# Values of band gap, ionisation energy and electron affinity in films with (110) faces

All values in the table were calculated with r2SCAN using VASP 6.6.1. They cover the band gap, ionisation energy and electron affinity of 18 films with (110) faces. Geometries were taken from a prior relaxation with PBEsol.

```
crystal	crystal structure	film	band gap (eV)	ionisation energy (eV)	electron affinity (eV)
HgSe(110)	–	9 Å, Se at the surface	0.80	5.488	4.684
CsKCl2(110)	–	9 Å, Cs at the surface	4.68	5.089	0.412
YScN2(110)	P4/mmm	11.7 Å	0.38	3.297	2.914
Ba2PtH6(110)	Cmce	5.4 Å	2.42	3.808	1.392
InAs(110)	zinc blende	12.9 Å	0.91	5.106	4.196
La2YCu3O6(110)	C2/m	7.2 Å	2.67	4.086	1.412
NaBr(110)	rock salt	8.4 Å	4.50	6.331	1.830
ZnSe(110)	zinc blende	12.0 Å	2.31	5.950	3.637
YbH2(110)	Pnma	5.9 Å	3.20	4.675	1.478
CaHF(110)	half-Heusler	11.5 Å	4.56	5.092	0.532
SiGe(110)	zinc blende	7.9 Å, H-capped	1.48	4.738	3.253
GaP(110)	zinc blende	9.6 Å	1.19	5.555	4.363
Mg2Sn(110)	antifluorite	14.3 Å	0.40	3.861	3.460
SnC(110)	zinc blende	7.1 Å, H-capped	2.45	4.726	2.274
C(110)	diamond	3.8 Å, H-capped	3.21	3.933	0.726
TiInF4(110)	P-43m	7.2 Å	0.77	3.689	2.916
SnO2(110)	rutile	10.1 Å	1.13	7.573	6.443
In2SbAs(110)	–	9 Å, As at the surface	0.90	4.918	4.019
```

Crystals with a larger band gap tend to have a smaller electron affinity. GaP(110) and YScN2(110) do not follow this: GaP(110) has the larger band gap (1.19 eV against 0.38 eV), but its electron affinity is larger (4.363 eV against 2.914 eV). Likewise, SnO2(110) has a larger band gap than Mg2Sn(110) (1.13 eV vs. 0.40 eV) but the larger electron affinity of the two (6.443 eV vs. 3.460 eV). Crystals that contain hydrogen, 3 in total, average 1.134 eV in electron affinity. The remaining crystals average 3.103 eV.